# Computed change in volume per atom and distance to the site's neighbours for a set of point defects in crystals that contain magnesium

In this example, 11 point defects in crystals that contain magnesium are compared. Their change in volume per atom and distance to the site's neighbours were calculated with PBEsol, using the unnamed plane-wave code.

| crystal | crystal structure | defect | change in volume (%) | mean distance to neighbours (Å) |
|---|---|---|---|---|
| Mg2PN3 | Cmc2_1 | As-doped, cell of 36 atoms | 6.161 | 2.167 |
| CaMgSi2Ge2 | R3m | Sn-doped, cell of 24 atoms | 2.088 | 2.614 |
| MgCu2O3 | Pmmn | C-doped, cell of 48 atoms | 0.188 | 1.928 |
| MgW | Cmmm | Cd-doped, −1% biaxial strain in the (010) plane, cell of 36 atoms | 0.077 | 2.971 |
| Mg2Cd3Se5 | I-4m2 | As-doped, cell of 50 atoms | -0.046 | 2.573 |
| MgZn7O8 | Amm2 | 12.5% N | -0.054 | 1.966 |
| K2MgH4 | I4/mmm | Eu-doped, +3.6% biaxial strain in the (001) plane, cell of 63 atoms | -0.199 | 2.535 |
| MgMn4O6 | P-1 | Fe-doped, cell of 33 atoms | -0.383 | 1.953 |
| MgRh6As4 | P-6m2 | Fe-doped, cell of 33 atoms | -0.841 | 2.346 |
| Mg6CuSb | Amm2 | 16.7% Cd | -3.047 | 3.075 |
| MgCu2GeTe4 | I-42m | 25% As | -6.127 | 2.420 |

The distance to the site's neighbours does not follow the change in volume per atom in any clear way for the crystals listed here. When the mean change in volume per atom is taken separately, -2.995 % is obtained for the 3 crystals that contain copper and 0.850 % for the others. The largest change in volume per atom in the table is found for As-doped Mg2PN3 (6.161 %), and the smallest change in volume per atom for MgCu2GeTe4 with 25% As (-6.127 %).